A table of volume per atom and density for elemental crystals

I ran PBE calculations in the unnamed code for 10 elemental crystals, and the table below gives the volume per atom and density that came out of them.

```
crystal  structure  volume per atom (Å³)  density (g/cm³)
Ni             fcc                  10.9             8.94
Co            Fmmm                  11.0             8.86
Mn            Fmmm                  11.2             8.14
Au             fcc                  18.0            18.21
In             fcc                  27.6             6.92
Nd        P6_3/mmc                  34.8             6.88
Bi          P4/nmm                  35.1             9.88
Sn        P6_3/mmc                  36.8             5.36
Ca          I4/mmm                  42.2             1.58
Ca             fcc                  42.2             1.58
```

The volume per atom tends to move opposite to the density, in the sense that crystals whose density is higher mostly have a smaller volume per atom. An example that does not follow the pattern is Bi, whose density of 9.88 g/cm³ exceeds the 8.14 g/cm³ of Mn, while the volume per atom of Bi (35.1 Å³) is larger than that of Mn (11.2 Å³). The higher density of Bi compared with Mn, despite its larger volume per atom, comes down to atomic mass. Its atoms weigh 209 u on average, against 55 u for Mn, and since density is mean atomic mass over volume per atom, that is the whole explanation. The same happens with Au and Ni. At 18.21 g/cm³, Au has a higher density than Ni (8.94 g/cm³), but its volume per atom (18.0 Å³) is still larger than that of Ni (10.9 Å³). Density is the mean atomic mass divided by the volume per atom, so the larger volume per atom of Au is outweighed by its heavier atoms, 197 u on average against 59 u for Ni. That is why Au ends up the denser of the two.